### Table of density and volume per atom for crystals of two elements

Calculations with PET-OMAD-S in UPET 0.3.1 gave the density and volume per atom shown here. The table contains 9 crystals of two elements. No calculation was needed for the mean atomic mass. The formula determines it.

\begin{tabular}{lrrr}
\hline
crystal & mean atomic mass (u) & density (g/cm³) & volume per atom (Å³) \\
\hline
NbPt (R-3m) & 144.0 & 14.870 & 16.1 \\
RuGe (Pnma) & 86.8 & 9.995 & 14.4 \\
HgS (P3\_121) & 116.3 & 9.473 & 20.4 \\
Bi2O3 (P-42\_1c) & 93.2 & 9.261 & 16.7 \\
HfAl (Cmcm) & 102.7 & 9.200 & 18.5 \\
Zn2Ag (P6\_3/mmc) & 79.5 & 8.992 & 14.7 \\
Nb3Si (Cu3Au type) & 76.7 & 7.792 & 16.3 \\
AlAg (Pm) & 67.4 & 6.934 & 16.1 \\
Ge5C7 (P3m1) & 37.3 & 5.499 & 11.3 \\
\hline
\end{tabular}

The density mostly rises with the mean atomic mass. Crystals with a higher mean atomic mass usually show a higher density. HfAl and RuGe form an exception. The mean atomic mass of HfAl is 102.7 u, against 86.8 u for RuGe. The density of HfAl is 9.200 g/cm³, which is lower than the 9.995 g/cm³ of RuGe.

The lower density of HfAl comes from the room its atoms take up. Its volume per atom is 18.5 Å³, against 14.4 Å³ for RuGe. The heavier atoms of HfAl do not offset this. Density is mass over volume, so this is the entire reason. Among these crystals, the density is highest for NbPt (14.870 g/cm³). It is lowest for Ge5C7 (5.499 g/cm³).